# Density and mean nearest-neighbour distance of crystals that contain zinc: calculated values

In the table, calculated values of the density and mean nearest-neighbour distance are given for 10 crystals that contain zinc. The calculations were performed with SevenNet at the SevenNet-0 level. Unlike the other quantities, the mean atomic mass follows from the composition alone and was not obtained from the calculations.

```json
[
  {"crystal": "Zn5CdSb4", "structure": "P-42m", "mean atomic mass (u)": 93, "density (g/cm³)": 5.729, "mean nearest-neighbour distance (Å)": 2.755},
  {"crystal": "ZnCdO2", "structure": "Cm", "mean atomic mass (u)": 52, "density (g/cm³)": 5.978, "mean nearest-neighbour distance (Å)": 2.072},
  {"crystal": "HgZnTe2", "structure": "P3m1", "mean atomic mass (u)": 130, "density (g/cm³)": 6.556, "mean nearest-neighbour distance (Å)": 2.732},
  {"crystal": "Sc3Zn2AlO8", "structure": "R-3m", "mean atomic mass (u)": 30, "density (g/cm³)": 4.294, "mean nearest-neighbour distance (Å)": 2.004},
  {"crystal": "Zn4TeS3", "structure": "Cm", "mean atomic mass (u)": 61, "density (g/cm³)": 4.483, "mean nearest-neighbour distance (Å)": 2.411},
  {"crystal": "ZnGeSnO4", "structure": "Imma", "mean atomic mass (u)": 46, "density (g/cm³)": 5.684, "mean nearest-neighbour distance (Å)": 2.095},
  {"crystal": "MgZn3O4", "structure": "Cc", "mean atomic mass (u)": 36, "density (g/cm³)": 4.775, "mean nearest-neighbour distance (Å)": 1.995},
  {"crystal": "Mg4Zn2CoNiF16", "structure": "P-1", "mean atomic mass (u)": 27, "density (g/cm³)": 3.854, "mean nearest-neighbour distance (Å)": 2.021},
  {"crystal": "ZnCdSe2", "structure": "P3m1", "mean atomic mass (u)": 84, "density (g/cm³)": 5.218, "mean nearest-neighbour distance (Å)": 2.538},
  {"crystal": "Mg5Zn2O7", "structure": "I4/mmm", "mean atomic mass (u)": 26, "density (g/cm³)": 4.406, "mean nearest-neighbour distance (Å)": 2.126}
]
```

The extremes of the density are given by HgZnTe2 with 6.556 g/cm³ at the upper end and by Mg4Zn2CoNiF16 with 3.854 g/cm³ at the lower end. Where the density is higher, the mean atomic mass is mostly higher too. A departure from this tendency is seen for ZnCdO2 and ZnCdSe2. Although the density of ZnCdO2 (5.978 g/cm³) is higher than that of ZnCdSe2 (5.218 g/cm³), its mean atomic mass is lower, at 52 u against 84 u. Although heavier atoms are found in ZnCdSe2 than in ZnCdO2, ZnCdSe2 is the less dense of the two. This is explained by the space the atoms occupy: the volume per atom is 26.7 Å³ for ZnCdSe2 against 14.6 Å³ for ZnCdO2. As density is the mean atomic mass divided by the volume per atom, the larger volume outweighs the heavier atoms. The density of Zn5CdSb4, 5.729 g/cm³, is close to that of ZnGeSnO4, 5.684 g/cm³. The mean atomic mass, however, is 93 u for Zn5CdSb4 and 46 u for ZnGeSnO4. A mean density of 4.345 g/cm³ is obtained for the 3 crystals that contain magnesium, compared with 5.420 g/cm³ for the rest.

Such calculations leave open whether all of these crystals can be produced, and some of them exist only on paper.